Effective hole mass and mean nearest-neighbour distance for a set of crystals that contain tin

Below, 9 crystals that contain tin are listed together with their effective hole mass and mean nearest-neighbour distance. All values were computed in VASP with r2SCAN.

| crystal | structure | hole mass (mₑ) | mean nearest-neighbour distance (Å) |
|---|---|---|---|
| Si2SnPbO8 | Imm2 | 1.5 | 1.811 |
| Y4Hf3SnO14 | R-3m | 1.1 | 2.110 |
| Ba2SrZr2SnO9 | Cmmm | 1.2 | 2.236 |
| Mg2GeSnO4 | Cm | 0.8 | 2.031 |
| SiGe7Sn2C10 | C2 | 0.4 | 1.983 |
| GeSnO4 | Cmmm | 1.4 | 1.927 |
| Sn6Pb2Te2Se5S | Pm | 0.7 | 2.759 |
| Si2GeSnO8 | C2/m | 1.3 | 1.819 |
| YTaNi2Sn2 | R3m | 0.7 | 2.548 |

Si2SnPbO8 and SiGe7Sn2C10 mark the two ends of the effective hole mass range, at 1.5 mₑ and 0.4 mₑ respectively. Mean nearest-neighbour distance and effective hole mass are negatively correlated in this set: crystals whose mean nearest-neighbour distance is larger mostly have a smaller effective hole mass. The trend does not hold for Ba2SrZr2SnO9 and SiGe7Sn2C10. Although the mean nearest-neighbour distance of Ba2SrZr2SnO9, 2.236 Å, is larger than that of SiGe7Sn2C10, 1.983 Å, the effective hole mass of Ba2SrZr2SnO9 (1.2 mₑ) is larger than that of SiGe7Sn2C10 (0.4 mₑ). Among the entries, 6 crystals contain oxygen. Their mean effective hole mass is 1.2 mₑ, against 0.6 mₑ for the rest of the table.

Not all of these crystals are necessarily makeable, and calculations of this kind do not decide the matter. Some exist only on paper.